Results for crystals of space group P3m1: effective hole mass and mean nearest-neighbour distance

I computed the effective hole mass and mean nearest-neighbour distance of 8 crystals of space group P3m1 at the PBEsol level with the unnamed code, and the table below summarizes the values.

```
crystal        hole mass (mₑ)  mean nearest-neighbour distance (Å)
MgZnHgTe3                0.11                                2.709
ZnCd5Se3S3               0.26                                2.513
BeCd2Se3                 0.26                                2.426
SiGe                     0.12                                2.385
Al3AsP2                  0.31                                2.382
Al2AgAuS4                0.76                                2.379
Y3ScAl4In4N12            0.71                                2.202
Si5SnC6                  0.60                                1.896
```

In this set, the mean nearest-neighbour distance is largest for MgZnHgTe3 and smallest for Si5SnC6. In general, the mean nearest-neighbour distance is smaller where the effective hole mass is larger, though not in every case. The tendency does not hold for Al2AgAuS4 and Si5SnC6. The effective hole mass of Al2AgAuS4 is larger (0.76 mₑ, against 0.60 mₑ for Si5SnC6). Its mean nearest-neighbour distance is larger (2.379 Å, against 1.896 Å).